We calculate mean nearest-neighbour distance and minimum direct gap for 9 crystals of space group I-4 with PBEsol, using GPAW, and list them below.

| crystal | mean nearest-neighbour distance (Å) | minimum direct gap (eV) |
|---|---|---|
| CdHgSnSe4 | 2.59 | 0.356 |
| ZnCuAgSiSe4 | 2.38 | 0.252 |
| CdHgSnTe4 | 2.79 | 0.145 |
| CdHgSnS4 | 2.45 | 0.942 |
| ZrHfTiGeO8 | 1.87 | 3.459 |
| TiSnS4 | 2.29 | 1.217 |
| HfCuAgHgS4 | 2.36 | 0.849 |
| Zn4SiSnO8 | 1.84 | 1.769 |
| ScInCu2S4 | 2.33 | 1.191 |

Of all entries, CdHgSnTe4 shows the smallest minimum direct gap, 0.145 eV, and ZrHfTiGeO8 the largest minimum direct gap, 3.459 eV. Sorting by minimum direct gap roughly reverses the order by mean nearest-neighbour distance: the larger the minimum direct gap, the smaller the mean nearest-neighbour distance, on the whole.

Not every pair follows the rule. The minimum direct gap of CdHgSnSe4 is larger than that of ZnCuAgSiSe4, 0.356 eV against 0.252 eV, yet its mean nearest-neighbour distance, 2.59 Å, is larger than that of ZnCuAgSiSe4, 2.38 Å. The series CdHgSnS4 0.942 eV, CdHgSnSe4 0.356 eV, CdHgSnTe4 0.145 eV shows the minimum direct gap decreasing steadily down the group.